For 12 single layers that contain tellurium, the table reports the effective hole mass and band gap as calculated with r2SCAN+D3(BJ) in the unnamed code.

```
crystal,hole mass (mₑ),band gap (eV)
TiGeTe6,0.14,0.6
ZrHf2Te2S4,0.25,0.8
ThTe3,0.53,1.1
As2Te2S,0.38,1.1
YSiTe3,0.26,1.3
GeBiTe3,0.67,1.4
SiBiTe3,0.82,1.7
Ga2TeSe,0.20,1.7
InTe,3.22,2.0
GaInTeSe,2.97,2.1
GaTeCl,0.30,2.7
CdMoTeO6,3.57,3.6
```

CdMoTeO6 shows the largest effective hole mass in the table, at 3.57 mₑ, while TiGeTe6 shows the smallest effective hole mass, at 0.14 mₑ. As a rule, the band gap is larger where the effective hole mass is larger, with some exceptions. One exception involves ThTe3 and Ga2TeSe. The effective hole mass of ThTe3 (0.53 mₑ) exceeds that of Ga2TeSe (0.20 mₑ), while its band gap (1.1 eV) is smaller than that of Ga2TeSe (1.7 eV).